**Crystals of three elements: effective hole mass, minimum direct gap, effective electron mass and mean nearest-neighbour distance**

The table below lists 9 crystals of three elements with their effective hole mass, minimum direct gap, effective electron mass and mean nearest-neighbour distance. All values were calculated with revPBE in VASP.

| crystal | hole mass (mₑ) | minimum direct gap (eV) | electron mass (mₑ) | mean nearest-neighbour distance (Å) |
|---|---|---|---|---|
| Zn5HgS6 (P3m1) | 0.5 | 0.927 | 0.150 | 2.392 |
| Si3SnC4 (Amm2) | 0.5 | 1.340 | 0.298 | 1.932 |
| Zn5SnS6 (P3m1) | 0.6 | 1.033 | 0.954 | 2.408 |
| MgCd3Se4 (Amm2) | 0.3 | 0.941 | 0.099 | 2.668 |
| Zn5PbS6 (P3m1) | 0.6 | 1.391 | 1.001 | 2.419 |
| Sc2AlN3 (I4/mmm) | 0.3 | 0.481 | 0.232 | 2.109 |
| Al2SbAs (P-4m2) | 0.2 | 0.716 | 0.105 | 2.574 |
| InBN2 (P3m1) | 0.3 | 0.744 | 0.150 | 1.722 |
| Li4BrCl3 (Cmmm) | 1.0 | 5.379 | 0.451 | 2.648 |

Li4BrCl3 comes out on top in minimum direct gap, at 5.379 eV, while Sc2AlN3 sits at the bottom with 0.481 eV. Crystals with a larger minimum direct gap tend to have a larger effective hole mass as well, though not in every case. Compare Si3SnC4 with Zn5SnS6: Si3SnC4 has a larger minimum direct gap (1.340 eV versus 1.033 eV), and still its effective hole mass of 0.5 mₑ is smaller than the 0.6 mₑ of Zn5SnS6.